### Calculated mean nearest-neighbour distance, surface energy and band gap of films with (100) faces that contain tellurium

The table below gives the mean nearest-neighbour distance, surface energy and band gap of 13 films with (100) faces that contain tellurium, as calculated with PBE in GPAW.

| crystal | crystal structure | film | mean nearest-neighbour distance (Å) | surface energy (J/m²) | band gap (eV) |
|---|---|---|---|---|---|
| RuTe2(100) | Pnnm | 10.7 Å | 2.5862 | 1.28 | 0.0 |
| ZrSnTe(100) | P4/nmm | 6.2 Å | 2.9617 | 0.95 | 0.0 |
| AgTe2Se(100) | I4/mmm | 8.8 Å | 2.8315 | 0.21 | 0.0 |
| Sn3TeSe2(100) | Immm | 8.7 Å | 2.8412 | 0.14 | 0.4 |
| CuAgAs2Te2(100) | Pmn2_1 | 6.5 Å | 2.5303 | 0.19 | 0.7 |
| MgZnTe2(100) | Pmn2_1 | 6.7 Å | 2.6613 | 0.25 | 2.3 |
| ZnHg2Te3(100) | Imm2 | 9.1 Å | 2.6997 | 0.14 | 0.9 |
| RuTeSe(100) | Pmn2_1 | 3.9 Å | 2.4013 | 0.80 | 0.0 |
| ZrTe(100) | Pnma | 11.1 Å | 2.9111 | 1.28 | 0.0 |
| Cd2SnTe3(100) | I4/mmm | 4.4 Å | 2.8561 | 0.14 | 1.0 |
| In2TeS(100) | Pmn2_1 | 6.4 Å | 2.6332 | 0.29 | 0.5 |
| Nb2TeC(100) | Imm2 | 8.0 Å | 2.3070 | 0.95 | 0.0 |
| CrGeTe2(100) | Pnnm | 6.8 Å | 2.7392 | 0.30 | 0.0 |

The mean nearest-neighbour distance is largest for ZrSnTe(100) (2.9617 Å) and smallest for Nb2TeC(100) (2.3070 Å). Within this table, the surface energy gives no clear indication of the mean nearest-neighbour distance.